Calculated shear modulus, mean nearest-neighbour distance, density and bulk modulus are given here for 11 crystals that contain gallium. The method is PET-OMat-S, and the program is UPET.

```
crystal             shear modulus (GPa)  mean nearest-neighbour distance (Å)  density (g/cm³)  bulk modulus (GPa)
NbGaO4 (Cmmm)                        93                                 2.00            5.486              172.29
Al3GaSb4 (P-43m)                     29                                 2.70            4.383               48.66
TaNbGaCo3 (P-6m2)                    85                                 2.50           10.844              196.39
SrGaNi2Si (I4mm)                     27                                 2.50            5.704               63.31
GaIrRe6 (P4/nmm)                     93                                 2.67           19.015              269.81
AlGa2InAsP3 (Pm)                     39                                 2.42            4.071               67.89
GaCu6Sn (P-6m2)                      40                                 2.61            8.741              113.29
AlGaIn2SeS5 (P1)                     25                                 2.47            4.462               73.59
Mg6Zn2GaN (P4/mmm)                   16                                 2.44            2.883               40.97
AlGa4InP6 (Cm)                       44                                 2.39            3.859               72.38
Ga3InP4 (P3m1)                       42                                 2.41            4.180               69.16
```

Crystals with a higher bulk modulus mostly have a higher shear modulus as well. The rule has exceptions. Compare AlGaIn2SeS5 with AlGa2InAsP3. The bulk modulus of AlGaIn2SeS5 is higher: 73.59 GPa against 67.89 GPa. The shear modulus of AlGaIn2SeS5 is lower: 25 GPa against 39 GPa.